A survey of lattice parameters a in crystals of space group Fm-3m

For 9 crystals of space group Fm-3m we collect here the lattice parameters a, obtained from calculations with rMS-RPBEl in VASP 6.6.1. The mean atomic mass is included for reference. It comes from the formula, not from the calculations.

```
crystal     a (Å)  mean atomic mass (u)
Ba2HfTaO6  8.3021                  73.0
Ba2BiAsO6  8.4261                  65.5
Ba2ZrTaO6  8.3473                  64.3
Ba2BiPO6   8.2226                  61.1
Ba2TiTaO6  8.1580                  59.9
Ba2ScRuO6  8.2188                  51.7
Sr2ScRuO6  8.0858                  41.7
HgGeH6     7.3115                  34.9
Ca2ScRuO6  7.9873                  32.2
```

On the whole, the lattice parameter a is larger in crystals whose mean atomic mass is higher, although not in every case. The tendency breaks down for Ba2HfTaO6 and Ba2BiAsO6: Ba2HfTaO6 has the higher mean atomic mass of the two (73.0 u against 65.5 u), yet its lattice parameter a (8.3021 Å) is smaller than that of Ba2BiAsO6 (8.4261 Å). In this set, no crystal exceeds Ba2BiAsO6 in lattice parameter a (8.4261 Å), and none falls below HgGeH6 (7.3115 Å).